Calculations with PET-OMat-S in UPET supply the elastic constant C11, shear modulus, elastic constant C12 and elastic constant C13 of the 12 crystals that contain nickel gathered in the following table.

| crystal | structure | C11 (GPa) | shear modulus (GPa) | C12 (GPa) | C13 (GPa) |
|---|---|---|---|---|---|
| V2CoNi2Si4 | P3m1 | 212.23 | 48.63 | 133 | 128.2 |
| In2Ni | P4/mmm | 125.42 | 30.38 | 35 | 53.0 |
| CoNi2RuSi8 | P4/mmm | 200.75 | 48.51 | 140 | 135.9 |
| Al6Ni2Ru | P-3m1 | 163.40 | 35.82 | 88 | 88.0 |
| CoNiPd2 | P3m1 | 268.19 | 60.08 | 140 | 113.9 |
| MnFe3Ni3Pd | P4mm | 288.37 | 73.29 | 66 | 160.4 |
| CdNi2Pb | P-6m2 | 161.78 | 40.41 | 76 | 52.0 |
| MnNi2 | I4/mmm | 212.60 | 61.43 | 51 | 120.8 |
| Mn3Cd2Ni3C2 | P4mm | 223.04 | 62.94 | 91 | 78.2 |
| FeCoNi5Pt | P4/mmm | 256.36 | 91.91 | 146 | 142.8 |
| NiPtRu2 | P-6m2 | 420.88 | 100.34 | 199 | 179.8 |
| NiS | P4_2/mmc | 166.24 | 23.04 | 39 | 101.8 |

Where the shear modulus is higher, the elastic constant C11 is usually higher too. One exception is CdNi2Pb: its shear modulus is higher than that of NiS (40.41 GPa against 23.04 GPa), yet its elastic constant C11, 161.78 GPa, is lower than that of NiS, 166.24 GPa.